The elastic constant C11, reflectance at 589 nm, formation energy and bulk modulus given here for 7 crystals that contain tellurium are computed values. They come from PBEsol calculations carried out with VASP 6.6.1.

| crystal | structure | C11 (GPa) | reflectance at 589 nm (%) | formation energy (eV/atom) | bulk modulus (GPa) |
|---|---|---|---|---|---|
| CuTeCN | P6_3mc | 52.2 | 21.55 | 0.38 | 42.66 |
| Ga2TeS2 | I4_1md | 58.6 | 29.02 | -0.57 | 27.63 |
| Al2TeS2 | I4_1md | 60.6 | 23.73 | -0.86 | 27.96 |
| Cu2HgGeTe4 | I-42m | 72.3 | 34.24 | -0.09 | 53.71 |
| CdCu2SiTe4 | I-42m | 76.0 | 35.18 | -0.14 | 55.91 |
| Ge3Te2Se | I4/mmm | 115.6 | 76.58 | -0.12 | 58.86 |
| SnTe | rock salt | 137.6 | 73.05 | -0.29 | 47.24 |

Sorting by elastic constant C11 roughly sorts the crystals by reflectance at 589 nm as well. Where the elastic constant C11 is higher, the reflectance at 589 nm is usually higher. The trend does not hold for Al2TeS2 and Ga2TeS2. Al2TeS2 has a higher elastic constant C11 than Ga2TeS2 (60.6 GPa and 58.6 GPa). Its reflectance at 589 nm of 23.73 % is still lower than the 29.02 % of Ga2TeS2. Of all crystals listed, Ge3Te2Se has the highest reflectance at 589 nm (76.58 %). CuTeCN has the lowest reflectance at 589 nm (21.55 %). Splitting the table helps here. The 3 crystals that contain copper average 30.32 % in reflectance at 589 nm, and the rest average 50.59 %.